## Table of layer spacing and mean nearest-neighbour distance for sheets that contain phosphorus

Calculated layer spacing and mean nearest-neighbour distance are given here for 6 sheets that contain phosphorus. The method is LDA, and the program is GPAW.

| crystal | form | layer spacing (Å) | mean nearest-neighbour distance (Å) |
|---|---|---|---|
| B3P2N | 2 layers | 3.3598 | 1.5801 |
| BP | 5 layers | 3.5382 | 1.8373 |
| CrPI | turned 180°, P over Cr | 5.9396 | 2.4473 |
| MoPBr | 2 layers | 6.1507 | 2.4695 |
| TiPI | 3 layers | 6.0001 | 2.5314 |
| SrPbPI | parallel, Pb over Sr | 8.2984 | 2.9390 |

Of the crystals in the table, SrPbPI has the largest layer spacing, at 8.2984 Å. The smallest layer spacing belongs to B3P2N, at 3.3598 Å. Where the mean nearest-neighbour distance is larger, the layer spacing is usually larger too. The tendency fails for TiPI and MoPBr. The mean nearest-neighbour distance is 2.5314 Å for TiPI and 2.4695 Å for MoPBr. The layer spacing is 6.0001 Å for TiPI and 6.1507 Å for MoPBr, so that of TiPI is smaller. Crystals that contain iodine number 3. Their layer spacing averages 6.7460 Å. The rest average 4.3496 Å.